Values of minimum direct gaps for 8 crystals that contain aluminium. They were calculated in the unnamed code with PBE0. Relaxation of the structures was done earlier, with PBEsol. Mean atomic mass does not depend on the calculations. The formula fixes it.

```
crystal    structure  mean atomic mass (u)  minimum direct gap (eV)
Sc4AlN5         R-3m                  27.7                      3.1
ScAlN2        P4/mmm                  25.0                      2.5
BaZrAl2O6        R32                  37.9                      5.3
Al2AsP            Pm                  40.0                      2.7
Al7AsP6           Cm                  32.1                      3.2
BaHfAl2O6        R32                  46.6                      5.6
LuYAl2O6       I-42m                  41.4                      6.2
BaTiAl2O6        R32                  33.5                      3.6
```

LuYAl2O6 has the largest minimum direct gap in the table, 6.2 eV. ScAlN2 has the smallest minimum direct gap, 2.5 eV. Minimum direct gap and mean atomic mass tend to rise together. Where the minimum direct gap is larger, the mean atomic mass is mostly higher.

Al7AsP6 goes against this: its minimum direct gap is larger than that of Al2AsP (3.2 eV against 2.7 eV), yet its mean atomic mass is lower (32.1 u against 40.0 u). The series BaTiAl2O6 3.6 eV, BaZrAl2O6 5.3 eV, BaHfAl2O6 5.6 eV replaces one element by the next one down its group. The minimum direct gap increases every time.

The calculations say nothing about whether all these crystals can be made. Several are hypothetical.